### Crystals that contain silicon: calculated effective electron mass and band gap

Listed below are 12 crystals that contain silicon, each with its effective electron mass and band gap as calculated with WC in GPAW. Prior to the calculations, PBEsol was used to relax the crystal structures.

```
crystal        structure  electron mass (mₑ)  band gap (eV)
V4Co4SiGe3         P-43m               0.384            0.6
Li4Ti2SiPbO10      P-4m2               1.976            1.9
Si7GeC8             P3m1               0.360            1.9
SiGeSn2O6             R3               0.891            2.0
Si2Ge3SnN8            Pm               0.309            2.2
SiGeS4               I-4               0.795            2.2
SiGe5N8              I-4               0.257            2.3
Si2GeSnO8             Pm               0.328            2.3
Na2SiO3           Cmc2_1               0.467            4.0
Si2GeO6             C222               1.636            4.7
Si2N2O            Cmc2_1               0.462            5.0
SiO2                Ima2               0.608            5.8
```

No clear connection between the effective electron mass and the band gap appears in these data. For the 7 crystals that contain oxygen, the effective electron mass averages 0.910 mₑ, whereas the other crystals average 0.421 mₑ.